This table lists the band gaps of 6 crystals of four elements, as calculated with B3LYP in PySCF. The crystal structures had been relaxed with PBE+D3(BJ) before these calculations. Mean atomic masses in the table follow from the formulas and are not results of the calculations. These results do not establish that all of the crystals can be made, and some exist only on paper.

\begin{tabular}{lrrr}
\hline
crystal & structure & band gap (eV) & mean atomic mass (u) \\
\hline
BiSbTeSe2 & R3m & 1.0 & 123.3 \\
WMoSe2S2 & P3m1 & 1.6 & 83.6 \\
CdHgI2Br2 & P-4m2 & 2.5 & 121.1 \\
WMoSe2S2 & P-6m2 & 1.4 & 83.6 \\
Mo2TeSe2S & P3m1 & 1.3 & 84.9 \\
WMoSe3S & P3m1 & 1.7 & 91.5 \\
\hline
\end{tabular}

With 2.5 eV, CdHgI2Br2 has the largest band gap listed, while BiSbTeSe2 has the smallest at 1.0 eV. Mean atomic mass shows no clear dependence on band gap here.